## Calculated longitudinal speed of sound and transverse speed of sound of crystals of space group P-6m2

The longitudinal speed of sound and transverse speed of sound given below for 11 crystals of space group P-6m2 were obtained from EAM calculations performed with LAMMPS. We note that the mean atomic mass follows from the composition and was not computed.

| crystal | longitudinal speed of sound (km/s) | transverse speed of sound (km/s) | mean atomic mass (u) |
|---|---|---|---|
| Co2AgPd | 4.8 | 2.244 | 83.04 |
| MgAl7 | 6.5 | 2.551 | 26.65 |
| AlAg | 4.4 | 2.019 | 67.43 |
| Co5Cu3 | 5.1 | 2.560 | 60.66 |
| CoNiPd | 4.7 | 2.205 | 74.68 |
| Co3Cu | 5.3 | 2.692 | 60.09 |
| Cu7Ag | 4.6 | 2.108 | 69.09 |
| Au3Pd | 3.5 | 1.355 | 174.33 |
| Al3Cu5 | 4.6 | 1.501 | 49.83 |
| Co3Ag | 4.9 | 2.358 | 71.17 |
| Fe9Ni | 4.3 | 1.899 | 56.13 |

On the whole, the longitudinal speed of sound tends to be higher where the transverse speed of sound is higher. AlAg and Al3Cu5 provide a counterexample. The transverse speed of sound of AlAg is higher (2.019 km/s against 1.501 km/s), but the longitudinal speed of sound of AlAg is lower (4.4 km/s against 4.6 km/s).